Crystals that contain cobalt: density, mean nearest-neighbour distance and Fermi velocity

Below are the density, mean nearest-neighbour distance and Fermi velocity of 12 crystals that contain cobalt. They were calculated with VASP, using r2SCAN. The mean atomic mass required no calculation. It was determined from the formula of each crystal.

<table>
<tr><th>crystal</th><th>structure</th><th>density (g/cm³)</th><th>mean nearest-neighbour distance (Å)</th><th>mean atomic mass (u)</th><th>mean Fermi velocity (×10⁵ m/s)</th></tr>
<tr><td>TiAlCo</td><td>half-Heusler</td><td>4.506</td><td>2.52</td><td>45</td><td>3.44</td></tr>
<tr><td>CoP</td><td>rock salt</td><td>6.132</td><td>2.30</td><td>45</td><td>5.04</td></tr>
<tr><td>TiAlCoCu</td><td>Pmm2</td><td>6.321</td><td>2.41</td><td>49</td><td>3.31</td></tr>
<tr><td>MnAlCo2</td><td>Heusler</td><td>7.313</td><td>2.45</td><td>50</td><td>1.84</td></tr>
<tr><td>CoNiSiSn</td><td>P4mm</td><td>8.028</td><td>2.36</td><td>66</td><td>3.54</td></tr>
<tr><td>FeCo2Pd</td><td>I4/mmm</td><td>9.447</td><td>2.59</td><td>70</td><td>3.96</td></tr>
<tr><td>TiAlCoPt</td><td>Pmmm</td><td>9.982</td><td>2.61</td><td>82</td><td>3.00</td></tr>
<tr><td>CoSn</td><td>NiAs type</td><td>8.821</td><td>2.58</td><td>89</td><td>3.69</td></tr>
<tr><td>FeCo2Pt</td><td>Heusler</td><td>12.114</td><td>2.54</td><td>92</td><td>4.29</td></tr>
<tr><td>CoCuSnBi</td><td>P3m1</td><td>9.992</td><td>2.57</td><td>113</td><td>5.15</td></tr>
<tr><td>CoW</td><td>Pmma</td><td>15.684</td><td>2.58</td><td>121</td><td>4.12</td></tr>
<tr><td>CoPdPtW</td><td>Pmmm</td><td>15.921</td><td>2.69</td><td>136</td><td>2.78</td></tr>
</table>

Crystals with a higher density mostly had a higher mean atomic mass as well. Against this tendency, the mean atomic mass of FeCo2Pd (70 u) was lower than that of CoSn (89 u), even though its density was higher (9.447 g/cm³ against 8.821 g/cm³). The volume per atom explained why CoSn was less dense than FeCo2Pd in spite of its heavier atoms. It was 16.720 Å³ for CoSn and only 12.309 Å³ for FeCo2Pd. Averaged over the 3 crystals that contain platinum, the density was 12.672 g/cm³. For the remaining crystals the mean was 8.472 g/cm³.